Table: substitution energy and gap between filled and empty levels of point defects in crystals that contain carbon

Values of substitution energy and gap between filled and empty levels were calculated for 6 point defects in crystals that contain carbon using r2SCAN in GPAW 26.7.0 and are tabulated here.

| crystal | crystal structure | defect | substitution energy (eV) | gap between filled and empty levels (eV) |
|---|---|---|---|---|
| Si4SnC5 | P3m1 | Bi-doped, cell of 40 atoms | 3.16 | 0.32 |
| ScAl3C3 | P6_3/mmc | Sn-doped, cell of 42 atoms | 2.80 | 0.00 |
| CsAgC2 | P4_2/mmc | Si-doped, cell of 32 atoms | 1.92 | 1.84 |
| TiSi4C5 | Cm | P-doped, cell of 30 atoms | 1.22 | 0.00 |
| TiSiC2 | P3m1 | Al-doped, cell of 36 atoms | 1.02 | 0.00 |
| GeC7 | P-43m | Si-doped, cell of 64 atoms | -2.28 | 2.69 |

No consistent trend links the gap between filled and empty levels to the substitution energy across these crystals. Crystals that contain silicon, 3 in total, average 0.11 eV in gap between filled and empty levels, compared with 1.51 eV for the remaining ones. All defects are neutral. Their energies refer to atoms exchanged with the pure elements.